### Computed maximum atomic spin moment, change in volume per atom and distance to the site's neighbours for point defects in crystals that contain iron

Below are 19 point defects in crystals that contain iron. The columns give their maximum atomic spin moment, change in volume per atom and distance to the site's neighbours. These values come from PBE calculations in VASP.

```
crystal    crystal structure                                             defect  max. spin moment of an atom (μB)  change in volume (%)  mean distance to neighbours (Å)
CrFeTe2                 P3m1                                           11.1% In                             3.575                   4.6                           2.9152
FePd3             Cu3Au type                         Zn-doped, cell of 32 atoms                             3.257                   0.2                           2.7713
FePt                  P4/mmm  6.25% Au, +1.6% biaxial strain in the (001) plane                             3.001                   0.3                           2.7483
FePd                    R-3m                         Ni-doped, cell of 32 atoms                             2.915                  −1.1                           2.6467
SrFe4Sb12               Im-3                                           12.5% Ru                             0.704                   0.9                           2.6334
Fe5Ni4Pt                P2/m                                           12.5% Cu                             2.708                   0.5                           2.5812
MnFeNi2               P4/mmm                                           6.25% Cu                             3.369                   0.2                           2.5751
MgFeB4                P6/mmm                         In-doped, cell of 24 atoms                             2.278                   3.6                           2.5716
Fe2Co3Ni3              P-4m2                                           8.33% Pd                             2.791                   1.4                           2.5619
FeNiB                   Amm2                         Pd-doped, cell of 24 atoms                             2.075                   2.5                           2.5421
FeCo2Sn3                Pmma                                           8.33% Ge                             1.667                  −1.8                           2.5340
Fe4Co3Ni              P4/mmm                                           16.7% Cu                             2.750                   0.5                           2.4863
Fe7Co                  Im-3m                         Ni-doped, cell of 32 atoms                             2.502                   0.3                           2.4792
FeCo2Si              Heusler                         Al-doped, cell of 32 atoms                             2.800                   0.6                           2.4780
FeCo3S8                  R-3                         Cl-doped, cell of 24 atoms                             0.839                   0.5                           2.4191
Fe2P                   P-62m                         Se-doped, cell of 27 atoms                             2.180                   1.4                           2.3754
GaFeO3                   R32                         In-doped, cell of 40 atoms                             4.033                   1.9                           2.1746
ScFe2BiO6                 R3                         Al-doped, cell of 40 atoms                             3.779                  −0.9                           1.8723
Ba2TaFeO6             P4/mmm                                            8.33% N                             3.443                  −0.1                           1.8257
```

Knowing the change in volume per atom does not help to predict the maximum atomic spin moment for these crystals.